This table holds calculated maximum atomic spin moment, defect formation energy and gap between filled and empty levels of 7 gallium vacancies in crystals that contain sulfur. Method: r2SCAN, program: VASP.

| crystal | crystal structure | defect | max. spin moment of an atom (μB) | defect formation energy (eV) | gap between filled and empty levels (eV) |
|---|---|---|---|---|---|
| ZnGa2S4 | I-4 | Ga vacancy (site 2 of 2), cell of 34 atoms | 0.4 | 5.729 | 0.27 |
| AlGaAg2S4 | I-4 | Ga vacancy, cell of 31 atoms | 0.2 | 5.008 | 0.09 |
| ZnGaPS | R3m | Ga vacancy, cell of 27 atoms | 0.4 | 4.772 | 0.14 |
| CsGaS2 | C2/c | Ga vacancy, cell of 31 atoms | 0.3 | 4.580 | 0.58 |
| Ga2NiS4 | – | Ga vacancy, sheet, cell of 27 atoms | 1.2 | 4.093 | 0.00 |
| GaInS2 | – | Ga vacancy, sheet, cell of 35 atoms | 0.1 | 2.835 | 0.00 |
| GaInSeS | – | Ga vacancy, sheet, cell of 35 atoms | 0.0 | 2.719 | 0.00 |

Where the defect formation energy is higher, the gap between filled and empty levels is usually larger too. The Ga vacancy in AlGaAg2S4 does not fit this trend. Its defect formation energy is higher than that of the Ga vacancy in CsGaS2 (5.008 eV against 4.580 eV), yet its gap between filled and empty levels is smaller (0.09 eV against 0.58 eV).